For 7 crystals of space group I-4m2, I calculated the density of states near the Fermi level and Fermi velocity with r2SCAN+rVV10 in VASP 6.6.1, and the results are in the table below. Relaxation of the structures was done earlier, with r2SCAN. Only the mean atomic mass is not a result of the calculations, since it follows from the formula.

```
crystal  DOS within 0.2 eV of the Fermi level (states/eV per atom)  mean Fermi velocity (×10⁵ m/s)  mean atomic mass (u)
GaSb                                                         0.366                          12.628                 95.74
NiCu2Ag                                                      0.450                           6.006                 73.41
PdPtSi                                                       0.428                           6.945                109.86
TlAuSe2                                                      0.730                           3.982                139.82
TlAuTe2                                                      0.573                           5.685                164.14
TlAgTe2                                                      0.359                           8.538                141.86
InSb                                                         0.385                          12.564                118.29
```

Crystals with a higher Fermi velocity mostly have a lower density of states near the Fermi level, though not in every case. GaSb and TlAgTe2 go the other way. The Fermi velocity is 12.628 ×10⁵ m/s for GaSb and 8.538 ×10⁵ m/s for TlAgTe2, so higher for GaSb, but the density of states near the Fermi level of GaSb is higher, 0.366 states/eV per atom against 0.359 states/eV per atom. On average, the density of states near the Fermi level is 0.554 states/eV per atom for the 3 crystals that contain thallium and 0.407 states/eV per atom for the others.